Calculated values of the lattice parameter a and Drude plasma energy are reported here for 11 crystals of space group P3m1 that contain germanium. All calculations used PBEsol as implemented in VASP.

\begin{tabular}{lrr}
\hline
crystal & a (Å) & Drude plasma energy (eV) \\
\hline
TaWGe & 3.16 & 4.462 \\
NiPtGe3 & 3.99 & 6.519 \\
WMoSiGe & 3.13 & 3.589 \\
Ge5C & 3.77 & 1.587 \\
CoNi3SiGe & 3.90 & 4.641 \\
Ni3PdSiGe & 3.96 & 5.260 \\
Ni3PtSiGe & 3.98 & 5.101 \\
WMoGe & 2.90 & 4.002 \\
TaVGe & 3.11 & 3.574 \\
TaNbGe & 3.30 & 4.751 \\
NbCrGe & 3.03 & 3.933 \\
\hline
\end{tabular}

Drude plasma energy and lattice parameter a broadly go together in this set, with a higher Drude plasma energy usually matched by a larger lattice parameter a. The tendency does not hold for WMoGe and Ge5C. Although WMoGe has a higher Drude plasma energy (4.002 eV, against 1.587 eV for Ge5C), its lattice parameter a of 2.90 Å is smaller than the 3.77 Å of Ge5C. Among the crystals listed, NiPtGe3 has the highest Drude plasma energy (6.519 eV) and Ge5C the lowest (1.587 eV).